Listed are 7 crystals of space group Imm2 that contain arsenic together with their band gaps. The numbers come from calculations with PW91, run in SIESTA. The geometries used here come from an earlier relaxation with PBEsol, not with the method that produced the tabulated values. No calculation is behind the mean atomic mass. It is fixed by the composition given in the formula.

| crystal | band gap (eV) | mean atomic mass (u) |
|---|---|---|
| Al2GaAs3 | 1.53 | 58.08 |
| Al2GaSbAs2 | 1.16 | 65.88 |
| Al2InSbAs2 | 0.65 | 73.40 |
| TaNbAsP | 0.00 | 94.94 |
| GaIn2As3 | 0.00 | 87.35 |
| Nb2AsP | 0.00 | 72.93 |
| AlGa4AsP4 | 1.52 | 50.47 |

The mean atomic mass barely separates Al2InSbAs2 from Nb2AsP, 73.40 u against 72.93 u, while the band gap does: 0.65 eV for Al2InSbAs2 and 0.00 eV for Nb2AsP. There is a general tendency for a higher mean atomic mass to go with a smaller band gap. Do not expect it to hold for every pair. A case that breaks the pattern is Al2GaAs3. Its mean atomic mass of 58.08 u is higher than the 50.47 u of AlGa4AsP4, and yet its band gap, at 1.53 eV, is larger than the 1.52 eV of AlGa4AsP4. A mean band gap of 1.22 eV is found for the 4 crystals that contain aluminium, against 0.00 eV for the remaining ones. Keep in mind that such calculations say nothing about whether each of these crystals can actually be made. Some are known only from calculations.